Results for crystals that contain indium: band gap and volume per atom

The values below were calculated, not measured. They cover band gap and volume per atom for 11 crystals that contain indium and were obtained with r2SCAN in VASP. Unlike the other columns, the mean atomic mass followed directly from the formula.

\begin{tabular}{lrrrr}
\hline
crystal & structure & band gap (eV) & volume per atom (Å³) & mean atomic mass (u) \\
\hline
AlIn2Bi2P & I-4m2 & 0.000 & 31.8 & 118 \\
AlIn4Sb3P2 & Imm2 & 0.347 & 29.9 & 91 \\
In2Cu3Sn & Amm2 & 0.000 & 18.3 & 90 \\
Ga2InAs3 & P6\_3mc & 0.274 & 24.7 & 80 \\
In2PN & P-3m1 & 0.000 & 16.8 & 69 \\
GaIn3P4 & Pm-3m & 0.000 & 19.9 & 67 \\
Zr4AlInN2 & P-6m2 & 0.000 & 16.9 & 67 \\
AlIn3BP5 & Cm & 0.676 & 21.3 & 54 \\
YSc2InN4 & R-3m & 1.107 & 12.6 & 44 \\
Sc4AlIn3N8 & Pm & 1.554 & 11.5 & 41 \\
Sc4InN5 & Immm & 1.005 & 11.7 & 36 \\
\hline
\end{tabular}

A tendency showed between band gap and mean atomic mass: as one rose, the other mostly fell. Against this tendency, AlIn4Sb3P2 had a larger band gap than GaIn3P4 (0.347 eV and 0.000 eV) but a higher mean atomic mass (91 u and 67 u). Crystals that contain scandium, 3 in all, averaged 1.222 eV in band gap, against 0.162 eV for the remaining ones.